## Calculated volume per atom and density for elemental crystals

For 9 elemental crystals, the volume per atom and density were calculated with PBEsol using VASP. The results are collected in the following table.

```
crystal        volume per atom (Å³)  density (g/cm³)
H (fcc)                        2.92             0.57
Cr (Cmce)                     11.58             7.46
Ru (Pm-3n)                    13.75            12.21
Si (Pm-3m)                    15.85             2.94
Ta (P4_2/mnm)                 18.08            16.62
Sc (P3_121)                   23.56             3.17
Br (Cmce)                     30.79             4.31
Y (Pm)                        31.13             4.74
Sb (I4/mcm)                   32.50             6.22
```

For the crystals considered here, the density and the volume per atom vary largely independently of each other. In g/cm³, the density is 1.6605 times the mean atomic mass in u divided by the volume per atom in Å³.